### The transverse speed of sound, density and mean nearest-neighbour distance of crystals of space group Pmmm

This table gives the transverse speed of sound, density and mean nearest-neighbour distance of 8 crystals of space group Pmmm. The figures were calculated, using PET-OMat-S within UPET.

```
crystal     transverse speed of sound (km/s)  density (g/cm³)  mean nearest-neighbour distance (Å)
InAu2Pd                                 1.35             14.2                                2.918
MnNiPdPt                                2.44             12.4                                2.678
CoNiPd2                                 2.69             10.4                                2.637
Al4NiPt2Ru                              2.51             10.0                                2.582
Ni2AuIr                                 2.23             15.5                                2.576
Mn2FeNi5                                2.92              8.4                                2.503
VCr3N4                                  4.20              6.2                                2.048
NbVIr2O8                                3.23              8.1                                1.996
```

Of the crystals listed, VCr3N4 has the highest transverse speed of sound (4.20 km/s) and InAu2Pd the lowest (1.35 km/s). As a general trend, a crystal with a higher transverse speed of sound tends to have a lower density. One case running against this is CoNiPd2, whose transverse speed of sound (2.69 km/s) exceeds that of Al4NiPt2Ru (2.51 km/s) while its density (10.4 g/cm³) is higher than that of Al4NiPt2Ru (10.0 g/cm³). Averaged over the 3 crystals that contain palladium, the transverse speed of sound is 2.16 km/s. For the remaining crystals it is 3.02 km/s. Bear in mind that such calculations say nothing about whether each of these crystals can be made. Some are known only on paper.